Calculations with PBE+U in VASP 6.6.1 give the net spin moment per atom and volume per atom of the 11 crystals that contain mercury shown in the table.

```
crystal              net moment per atom (μB)  volume per atom (Å³)
Fe2HgAs4O14 (P-1)                         0.0                  14.2
Ni3HgOF6 (Cmc2_1)                         0.0                  12.0
NiHg3O4 (P6_3mc)                          0.0                  16.5
CsFeHgF6 (Imma)                           0.0                  18.4
Ba2Ni7Hg3O14 (C2/m)                       0.2                  13.2
V2HgP4O14 (P-1)                           0.2                  13.1
MgFe3Hg3O8 (C2/m)                         0.3                  12.6
MnHg3OF6 (P6_3mc)                         0.5                  14.7
RbGdHgSe3 (Cmcm)                          1.2                  31.7
EuHgCl4 (I4_1/a)                          1.2                  28.6
VMn6HgO12 (P-1)                           1.2                  10.8
```

The table shows no clear relation between volume per atom and net spin moment per atom. The largest volume per atom, 31.7 Å³, belongs to RbGdHgSe3, the smallest, 10.8 Å³, to VMn6HgO12.